Table of change in volume per atom, density of states near the Fermi level and distance to the site's neighbours for point defects in crystals that contain silicon

Listed are 13 point defects in crystals that contain silicon. For each, change in volume per atom, density of states near the Fermi level and distance to the site's neighbours were calculated with PBE, using GPAW 26.7.0.

| crystal | crystal structure | defect | change in volume (%) | DOS within 0.4 eV of the Fermi level (states/eV per atom) | mean distance to neighbours (Å) |
|---|---|---|---|---|---|
| CaSi2 | CdI2 type | Bi-doped, cell of 27 atoms | 3.64 | 0.23 | 2.7070 |
| Ti2CoNiSi2 | Pmn2_1 | 25% Hf | 2.98 | 0.69 | 2.7803 |
| Si5GeSnC5 | P3m1 | Bi-doped, cell of 48 atoms | 2.93 | 0.15 | 2.2571 |
| Ti2Mo2SiC3 | P6_3/mmc | 25% Hf | 2.42 | 0.40 | 2.2831 |
| TiSi | Cmmm | 25% Nb | 2.36 | 0.61 | 2.7840 |
| NbReSi | P-62m | 11.1% Ge | 1.38 | 0.51 | 2.5806 |
| Ti2SiGe | Pmmm | As-doped, cell of 32 atoms | 1.26 | 0.65 | 2.8834 |
| Ni3PtSi2Ge2 | P4mm | 25% Al, −1% biaxial strain in the (001) plane | 0.47 | 0.27 | 2.6265 |
| SnGeSiC | P3m1 | 11.1% B | 0.39 | 0.09 | 1.9976 |
| Si2Ge3Pb | P3m1 | As-doped, +0.75% biaxial strain in the (0001) plane, cell of 24 atoms | 0.24 | 0.23 | 2.6324 |
| SiGe5C2 | P-42m | Al-doped, cell of 32 atoms | 0.03 | 0.18 | 2.4038 |
| SiGe2C | P3m1 | Ga-doped, cell of 36 atoms | -0.57 | 0.16 | 2.0311 |
| HfTiSi4 | F222 | W-doped, cell of 36 atoms | -1.73 | 0.31 | 2.7002 |

A higher density of states near the Fermi level mostly goes with a larger distance to the site's neighbours. The tendency does not hold for NbReSi with 11.1% Ge compared with Bi-doped CaSi2. Although NbReSi with 11.1% Ge has the higher density of states near the Fermi level (0.51 states/eV per atom, against 0.23 states/eV per atom for Bi-doped CaSi2), its distance to the site's neighbours of 2.5806 Å is smaller than the 2.7070 Å of Bi-doped CaSi2. A further exception is Ti2Mo2SiC3 with 25% Hf, which has the higher density of states near the Fermi level (0.40 states/eV per atom against 0.23 states/eV per atom for As-doped Si2Ge3Pb), yet its distance to the site's neighbours is smaller than that of As-doped Si2Ge3Pb (2.2831 Å against 2.6324 Å).